The following table gives calculated values of the change in volume per atom, maximum gap near the Fermi level and distance to the site's neighbours for 13 point defects in crystals that contain gallium. All calculations were carried out with r2SCAN+D3(BJ)-ATM in the unnamed code.

```
crystal     crystal structure                                                             defect  change in volume (%)  max. gap near the Fermi level (eV)  mean distance to neighbours (Å)
GaSb              zinc blende                                         Sn-doped, cell of 32 atoms                 -0.09                               0.482                           2.6030
Ga2HgSe4                  I-4                                                             25% Bi                  8.01                               0.498                           2.7688
GaAgO2                 Pna2_1                                         Zn-doped, cell of 32 atoms                 -0.52                               0.524                           1.9448
ScGa2N3                P6_3mc                                                             25% Cd                  6.03                               0.556                           2.2028
GaCdSbSe                  R3m                                                             25% Ag                 -1.41                               0.630                           2.6422
Ga6AsP5                    Cm                                         Sn-doped, cell of 36 atoms                  1.23                               0.779                           2.5636
Sc3GaN4                  R-3m                                          O-doped, cell of 32 atoms                 -0.12                               0.946                           2.2485
Ga3AlAs4                P-4m2  Si-doped, +1% biaxial strain in the (001) plane, cell of 32 atoms                 -0.53                               1.007                           2.3970
Ga5As4P                    Cm                                         Se-doped, cell of 50 atoms                  1.10                               1.183                           2.5466
Ga2TeS2                I4_1md                                         Cl-doped, cell of 30 atoms                  1.17                               1.373                           2.8258
Al2Ga2As3P              P-4m2                                          C-doped, cell of 32 atoms                 -3.42                               1.396                           2.0077
Al2GaAs2P                  Cm                                                           11.1% Te                  1.21                               1.746                           2.6548
GaAlN2                  P-4m2                                         Si-doped, cell of 32 atoms                 -0.30                               3.384                           1.7761
```

Of all the crystals listed, Si-doped GaAlN2 had the largest maximum gap near the Fermi level and Sn-doped GaSb the smallest. No clear relation between the maximum gap near the Fermi level and the change in volume per atom appeared in this table. Splitting the table into the 4 crystals that contain aluminium and the rest gave mean values of the maximum gap near the Fermi level of 1.883 eV and 0.775 eV, respectively. A similar maximum gap near the Fermi level did not mean a similar change in volume per atom. The crystals Cl-doped Ga2TeS2 and C-doped Al2Ga2As3P had a maximum gap near the Fermi level of 1.373 eV and 1.396 eV, but a change in volume per atom of 1.17 % and -3.42 %.